For 17 point defects in crystals that contain germanium the maximum shift of a host atom and outward shift of the neighbours were computed with Tersoff, using LAMMPS 22 Jul 2025, and the results are listed below.

| crystal | crystal structure | defect | max. shift of a host atom (Å) | mean outward shift of neighbours (Å) |
|---|---|---|---|---|
| SiGe3 | C2/m | Ge vacancy (site 3 of 6), cell of 31 atoms | 2.504 | -0.6 |
| Si3Ge5 | P-42m | Ge vacancy (next to 1 Ge and 3 Si), −1% biaxial strain in the (001) plane, cell of 31 atoms | 0.648 | -0.1 |
| Si7Ge5 | Cm | Ge vacancy (site 5 of 5), cell of 23 atoms | 0.622 | -0.1 |
| SiGe4 | R-3m | Si-on-Ge antisite (site 4 of 4), cell of 30 atoms | 0.036 | 0.0 |
| SiGe | R-3m | Si-on-Ge antisite, cell of 64 atoms | 0.035 | 0.0 |
| Si3Ge | R3m | Si-on-Ge antisite, cell of 28 atoms | 0.035 | 0.0 |
| Si4Ge3 | Cm | Si-on-Ge antisite (site 1 of 6), cell of 28 atoms | 0.035 | 0.0 |
| Si2Ge | P-3m1 | Si-on-Ge antisite, +1% biaxial strain in the (0001) plane, cell of 24 atoms | 0.039 | 0.0 |
| Si5Ge | P3m1 | Ge-on-Si antisite (site 4 of 10), cell of 48 atoms | 0.037 | 0.0 |
| Ge | diamond | Ge vacancy, cell of 53 atoms | 0.110 | 0.1 |
| Si11Ge5 | Pm | Ge vacancy (site 2 of 5), cell of 31 atoms | 0.207 | 0.1 |
| Si5Ge3 | P-43m | Si vacancy (next to 3 Ge and 1 Si), cell of 31 atoms | 0.264 | 0.2 |
| SiGe7 | R3m | Ge vacancy (site 3 of 3), +1.6% biaxial strain in the (111) plane, cell of 31 atoms | 0.214 | 0.2 |
| Si3Ge2 | R3m | Ge vacancy (site 3 of 4), cell of 29 atoms | 0.204 | 0.2 |
| Si11Ge | Pmm2 | Si vacancy (site 5 of 7), cell of 23 atoms | 0.259 | 0.2 |
| SiGe2 | P3m1 | Ge vacancy (site 2 of 8), cell of 35 atoms | 0.245 | 0.2 |
| Si7Ge | Cm | Si vacancy (site 5 of 7), cell of 31 atoms | 1.047 | 0.6 |

I could not see any consistent connection between the outward shifts of the neighbours and the maximum shifts of a host atom in this set.